## Results for crystals of three elements: band gaps

The following 10 crystals of three elements were calculated with SCAN. The program was GPAW 26.7.0. The table shows their band gaps. The geometries were not relaxed with the same method. They had been relaxed with HSE06 in advance. Unlike the other columns, the mean atomic mass requires no calculation. The formula determines it.

| crystal | mean atomic mass (u) | band gap (eV) |
|---|---|---|
| HfSiO4 (I4_1/amd) | 45 | 6.0 |
| AuIrTe2 (R-3m) | 161 | 0.2 |
| CaCu2S2 (P-3m1) | 46 | 1.5 |
| CaCu2Te2 (P-3m1) | 84 | 1.3 |
| YInS2 (R3m) | 67 | 1.3 |
| ScVO4 (I4_1/amd) | 27 | 3.1 |
| SnSiO4 (P6_3) | 35 | 3.8 |
| GaBN2 (P-4m2) | 27 | 3.7 |
| CaCu2Se2 (P-3m1) | 65 | 1.0 |
| Sr2MgS3 (P-3m1) | 49 | 2.9 |

At the top of the range lies HfSiO4, with a band gap of 6.0 eV. At the bottom lies AuIrTe2, with 0.2 eV. An inverse trend is visible. Crystals with a larger band gap mostly show a lower mean atomic mass. HfSiO4 is an exception. Its band gap is larger than that of ScVO4 (6.0 eV against 3.1 eV). Yet its mean atomic mass, 45 u, is higher than that of ScVO4, 27 u. Going down the group in the series CaCu2S2 1.5 eV, CaCu2Se2 1.0 eV, CaCu2Te2 1.3 eV, the band gap changes direction along the way.